## Calculated lattice parameter a and band gap of crystals of space group F-43m that contain rhodium

This section turns to 6 crystals of space group F-43m that contain rhodium, whose lattice parameter a and band gap were computed with r2SCAN as implemented in GPAW and are listed in the table that follows. Whereas the other quantities were calculated, the mean atomic mass is obtained directly from the formula of each crystal.

| crystal | a (Å) | band gap (eV) | mean atomic mass (u) |
|---|---|---|---|
| ZnCdRh4O8 | 8.6993 | 1.14 | 51 |
| LiScRhSb | 6.4219 | 0.98 | 69 |
| LiLuRhSb | 6.5464 | 0.74 | 102 |
| Li2GaRh | 5.9557 | 0.00 | 47 |
| Li2AlRh | 5.9752 | 0.00 | 36 |
| Li2InRh | 6.2796 | 0.00 | 58 |

Of all the crystals listed, ZnCdRh4O8 shows the largest lattice parameter a (8.6993 Å), while the smallest lattice parameter a belongs to Li2GaRh (5.9557 Å). Looking across the table, the lattice parameter a is mostly larger where the band gap is larger, even if this does not hold for every pair of crystals. LiScRhSb runs against this tendency: its band gap of 0.98 eV is larger than that of LiLuRhSb (0.74 eV), yet its lattice parameter a, 6.4219 Å, is smaller than the 6.5464 Å found for LiLuRhSb. The series Li2AlRh 5.9752 Å, Li2GaRh 5.9557 Å, Li2InRh 6.2796 Å replaces one element by its heavier counterparts in the same group, but the lattice parameter a does not change monotonically along it.